### Table of distance to the site's neighbours, maximum gap near the Fermi level and change in volume per atom: gallium-doped crystals

The following table holds 18 gallium-doped crystals together with their distance to the site's neighbours, maximum gap near the Fermi level and change in volume per atom, all calculated by me with r2SCAN in the unnamed code.

| crystal | crystal structure | defect | mean distance to neighbours (Å) | max. gap near the Fermi level (eV) | change in volume (%) |
|---|---|---|---|---|---|
| MgZn6Te7 | R3m | Ga-doped, cell of 42 atoms | 2.77 | 1.331 | 1.010 |
| Cd4Te3S | Pmm2 | Ga-doped, cell of 32 atoms | 2.74 | 0.874 | −0.062 |
| Cd4Te3Se | Pm | Ga-doped, cell of 32 atoms | 2.70 | 0.544 | −0.168 |
| ZnAg2GeTe4 | I-4 | Ga-doped, cell of 32 atoms | 2.63 | 0.463 | −0.351 |
| MgZnSe2 | R3m | Ga-doped, cell of 28 atoms | 2.60 | 1.736 | 1.623 |
| Al3In3Sb5As | Pmm2 | Ga-doped, cell of 24 atoms | 2.60 | 0.686 | −1.658 |
| Zn7TeSe2S4 | R3m | Ga-doped, cell of 42 atoms | 2.56 | 0.462 | 1.065 |
| BeCdGe2As4 | I-4 | Ga-doped, cell of 40 atoms | 2.47 | 0.718 | −0.122 |
| Zn2Cd2HgS5 | R3m | Ga-doped, cell of 40 atoms | 2.41 | 0.747 | 1.119 |
| ZnCu2GeS4 | I-42m | Ga-doped, cell of 40 atoms | 2.29 | 0.864 | 0.055 |
| ZnCN2 | I-42d | Ga-doped, cell of 48 atoms | 2.08 | 2.179 | −0.540 |
| Ca2SnO4 | Pbam | Ga-doped, cell of 56 atoms | 2.06 | 3.477 | −0.762 |
| Al2O3 | R-3c | Ga-doped, cell of 40 atoms | 1.97 | 6.707 | 0.850 |
| Na2NiO2 | Immm | Ga-doped, cell of 35 atoms | 1.90 | 0.673 | 2.438 |
| MgZn4CdO6 | Cm | Ga-doped, cell of 24 atoms | 1.90 | 1.106 | 0.800 |
| Bi2SeO2 | I4/mmm | Ga-doped, cell of 25 atoms | 1.90 | 0.956 | −0.651 |
| CuBC4N4 | P-43m | Ga-doped, cell of 40 atoms | 1.87 | 2.457 | −0.669 |
| Mg2GeO4 | spinel | Ga-doped, cell of 56 atoms | 1.87 | 4.089 | 0.560 |

I find the largest change in volume per atom for Ga-doped Na2NiO2 (2.438 %) and the smallest for Ga-doped Al3In3Sb5As (−1.658 %). The maximum gap near the Fermi level and the change in volume per atom do not appear to be related in any clear way here.